The table below covers 8 crystals that contain zirconium. The Poisson's ratio, effective electron mass, Young's modulus and maximum zone-centre phonon frequency without LO shift in it were calculated with PBEsol, using the unnamed code.

| crystal | structure | Poisson's ratio | electron mass (mₑ) | Young's modulus (GPa) | max. phonon at Γ, no LO shift (cm⁻¹) |
|---|---|---|---|---|---|
| ZrGeO4 | Pmn2_1 | 0.29 | 0.4 | 272.48 | 785.1 |
| Ba3Zr2HfO9 | P-3m1 | 0.25 | 0.5 | 250.77 | 785.9 |
| Ba3Zr2TiO9 | P-3m1 | 0.25 | 0.6 | 254.38 | 781.8 |
| ZrO2 | fluorite | 0.31 | 0.8 | 290.77 | 565.8 |
| ZrO2 | P4_2/nmc | 0.33 | 0.8 | 197.25 | 639.7 |
| ZrS2 | Pca2_1 | 0.30 | 0.8 | 109.53 | 376.9 |
| ZrHf3O8 | P2/m | 0.30 | 0.9 | 262.13 | 782.8 |
| ZrGeO4 | P4/nbm | 0.35 | 1.0 | 206.53 | 778.4 |

- For effective electron mass, the two ends are ZrGeO4 (P4/nbm) at 1.0 mₑ and ZrGeO4 (Pmn2_1) at 0.4 mₑ.
- Now compare effective electron mass with Poisson's ratio: crystals with a larger effective electron mass mostly have a higher Poisson's ratio too.
- If you compare ZrHf3O8 with ZrO2 (P4_2/nmc), it goes against the trend. ZrHf3O8 has the larger effective electron mass (0.9 mₑ against 0.8 mₑ), and still its Poisson's ratio (0.30) is lower than that of ZrO2 (P4_2/nmc) (0.33).